Here we compare 20 lithium-doped crystals by their change in volume per atom, maximum gap near the Fermi level and distance to the site's neighbours. Every value comes from an r2SCAN calculation in VASP.

```
crystal    crystal structure                      defect  change in volume (%)  max. gap near the Fermi level (eV)  mean distance to neighbours (Å)
ZnHgTeS                  R3m  Li-doped, cell of 28 atoms                -1.762                               0.509                             2.55
Mg3Sb2                 P-3m1  Li-doped, cell of 45 atoms                -0.497                               0.562                             3.00
HgCdTe2                  R3m  Li-doped, cell of 28 atoms                -1.457                               0.570                             2.74
MgCdHgTe3               P3m1  Li-doped, cell of 24 atoms                -1.236                               0.811                             2.74
NaNbS2              P6_3/mmc  Li-doped, cell of 32 atoms                -1.110                               0.815                             2.72
GaAgTe2                I-42d  Li-doped, cell of 32 atoms                -0.332                               0.820                             2.70
MgZnSe2                 R-3m  Li-doped, cell of 28 atoms                 0.256                               1.172                             2.74
InP              zinc blende  Li-doped, cell of 32 atoms                -1.145                               1.205                             2.45
ZnCd3Se4               P-43m  Li-doped, cell of 32 atoms                 0.092                               1.351                             2.54
ZnCd3S4                P-43m  Li-doped, cell of 32 atoms                 0.137                               1.892                             2.43
Na3BiO4                 P2/c  Li-doped, cell of 32 atoms                -1.571                               2.596                             2.35
Mg2Sn3O8              P6_3mc  Li-doped, cell of 26 atoms                 0.424                               2.711                             2.19
Na2O            antifluorite  Li-doped, cell of 48 atoms                -1.209                               2.731                             2.26
Na3ClO                 Pm-3m  Li-doped, cell of 40 atoms                -1.088                               2.750                             1.92
Mg2OsH6                Fm-3m  Li-doped, cell of 72 atoms                 0.309                               3.651                             2.33
Na2PtH6                Fm-3m  Li-doped, cell of 36 atoms                -2.467                               3.862                             2.49
Na5BrCl4                R-3m  Li-doped, cell of 30 atoms                -1.464                               5.139                             2.75
MgSiN2                  R-3m  Li-doped, cell of 28 atoms                -0.668                               5.292                             2.16
Cs2MgZnF6              Fm-3m  Li-doped, cell of 40 atoms                 0.863                               6.592                             2.26
K2NaAlF6               Fm-3m  Li-doped, cell of 40 atoms                -2.137                               8.380                             2.16
```

Li-doped Cs2MgZnF6 has the largest change in volume per atom in the table, 0.863 %, while Li-doped Na2PtH6 has the smallest, -2.467 %. We find no obvious pattern linking the change in volume per atom to the distance to the site's neighbours across the table. Split the table in two: 7 crystals contain sodium and average a change in volume per atom of -1.578 %, and the remaining ones average -0.386 %.